We calculated maximum zone-centre phonon frequency without LO shift, minimum optical phonon frequency and volume per atom for 10 crystals of space group Imm2. The method was MACE-MPA-0 and the program was MACE 0.3.16. The results are collected in the table below.

| crystal | max. phonon at Γ, no LO shift (cm⁻¹) | min. optical phonon at Γ (cm⁻¹) | volume per atom (Å³) |
|---|---|---|---|
| VSi4SnC4 | 742.81 | -48.9 | 12.948 |
| BaSrZr2O6 | 741.06 | -35.5 | 14.919 |
| NbSi4SnC4 | 737.23 | -77.8 | 13.613 |
| AlGa2In2N5 | 686.66 | 86.0 | 12.958 |
| AlIn2AsN2 | 649.57 | 95.4 | 17.543 |
| LuAlGaN3 | 625.48 | -193.1 | 10.551 |
| Hf3MoN2 | 527.07 | 88.0 | 14.777 |
| LaSmPt2Rh2 | 213.28 | 61.5 | 19.389 |
| SrZrGa2Ag2 | 185.83 | 60.2 | 21.905 |
| GeSn2Pb3 | 149.41 | 25.1 | 36.656 |

The volume per atom is largest for GeSn2Pb3 (36.656 Å³) and smallest for LuAlGaN3 (10.551 Å³). On the whole, a larger volume per atom goes with a lower maximum zone-centre phonon frequency without LO shift in this table. A few crystals may not follow this. Not every pair fits. Compare BaSrZr2O6 (volume per atom 14.919 Å³, maximum zone-centre phonon frequency without LO shift 741.06 cm⁻¹) with LuAlGaN3 (volume per atom 10.551 Å³, maximum zone-centre phonon frequency without LO shift 625.48 cm⁻¹). The volume per atom is larger for BaSrZr2O6, and yet the maximum zone-centre phonon frequency without LO shift is higher. AlIn2AsN2 and Hf3MoN2 also go against the tendency. With 17.543 Å³, the volume per atom of AlIn2AsN2 is larger than the 14.777 Å³ of Hf3MoN2. Its maximum zone-centre phonon frequency without LO shift, however, is higher, at 649.57 cm⁻¹ compared with 527.07 cm⁻¹. A negative value in this phonon table is not a real frequency. It is an imaginary one, and its presence tells us the structure is not stable in this form.